# Comparing maximum zone-centre phonon frequency without LO shift, mean nearest-neighbour distance, minimum optical phonon frequency and density across crystals that contain tantalum

This table covers 9 crystals that contain tantalum. For each one it gives the maximum zone-centre phonon frequency without LO shift, mean nearest-neighbour distance, minimum optical phonon frequency and density. We calculated these with LDA, using the unnamed plane-wave code.

| crystal | structure | max. phonon at Γ, no LO shift (cm⁻¹) | mean nearest-neighbour distance (Å) | min. optical phonon at Γ (cm⁻¹) | density (g/cm³) |
|---|---|---|---|---|---|
| ScTaO4 | Pc | 806.48 | 1.982 | 135 | 7.71 |
| Sr2TaBiO6 | I4/m | 794.37 | 2.119 | -130 | 7.73 |
| Li2TaSbO6 | C2/m | 784.75 | 1.982 | 31 | 6.01 |
| TiTa3C3 | R3m | 711.47 | 2.141 | 72 | 12.82 |
| LuTaO4 | P-4m2 | 679.47 | 2.057 | -144 | 10.87 |
| Ta2GeC | P3m1 | 677.34 | 2.155 | 43 | 11.41 |
| TaNbN2 | Imm2 | 602.15 | 2.201 | 240 | 11.98 |
| TaC | WC type | 534.64 | 2.242 | 513 | 14.44 |
| Ta2HgMo | Heusler | 189.00 | 2.808 | 117 | 16.03 |

The highest density belongs to Ta2HgMo, with 16.03 g/cm³. The lowest density belongs to Li2TaSbO6, with 6.01 g/cm³. Crystals with a higher density mostly have a larger mean nearest-neighbour distance as well. This is a trend, not a strict rule. TiTa3C3 and Ta2GeC go against this trend. The density of TiTa3C3 is higher (12.82 g/cm³ against 11.41 g/cm³). But its mean nearest-neighbour distance is smaller (2.141 Å against 2.155 Å). Taking only the 4 crystals that contain oxygen, the mean density is 8.08 g/cm³. Taking all the others, it is 13.34 g/cm³. In the table, a negative phonon frequency stands for an imaginary frequency. An imaginary frequency means that the structure is not stable in this form.